Values of formation energy and volume per atom were calculated for 7 crystals of space group Amm2 that contain nitrogen using PBEsol in VASP 6.6.1 and are tabulated here.

```
crystal      formation energy (eV/atom)  volume per atom (Å³)
Ti2NbCN2                          -1.46                 9.916
Ti4V4CN7                          -1.45                 8.958
Zr2HfVN2                          -1.26                14.158
GaAl3N4                           -1.25                11.141
Sc2InN3                           -1.24                13.675
Sc3Ta3Ga2N2                       -0.96                15.058
ScVNi3N5                           0.08                13.694
```

The volume per atom mostly increases along with the formation energy, with some exceptions. The tendency does not hold for Sc2InN3 and Zr2HfVN2. Although Sc2InN3 has a higher formation energy (-1.24 eV/atom against -1.26 eV/atom), its volume per atom is smaller (13.675 Å³ against 14.158 Å³). At 15.058 Å³, the volume per atom of Sc3Ta3Ga2N2 is the largest in the set. The volume per atom of Ti4V4CN7, 8.958 Å³, is the smallest.